# Calculated effective electron mass and band gap across crystals of space group P4/mmm that contain oxygen

VASP was used to compute the effective electron mass and band gap of 7 crystals of space group P4/mmm that contain oxygen with PBEsol. The table collects the results. A separate method, PBE, was used earlier to relax the crystal structures. The mean atomic mass is simply worked out from the chemical formula, not from the calculations.

```
crystal      mean atomic mass (u)  electron mass (mₑ)  band gap (eV)
Ba2SrHf3O9                  69.45                0.47           3.48
LaLuAl2O6                   46.38                0.51           3.13
CsCa2Nb3O10                 40.74                0.44           1.54
HfSnPb2O6                   80.76                0.29           2.22
ZrSn2PbO6                   63.18                0.25           1.33
Ca2ZrHfO6                   44.59                0.51           3.35
SrCaZr2O6                   40.61                0.50           3.24
```

Ba2SrHf3O9 has the largest band gap in the table, at 3.48 eV. ZrSn2PbO6 has the smallest, at 1.33 eV. As a rule, the band gap goes up with the effective electron mass. It is a tendency, not a law. Not every crystal fits. LaLuAl2O6 has a larger effective electron mass than Ba2SrHf3O9, 0.51 mₑ against 0.47 mₑ. Yet its band gap is smaller, 3.13 eV against 3.48 eV.

The band gaps here come from PBEsol. Such values are usually smaller than measured ones.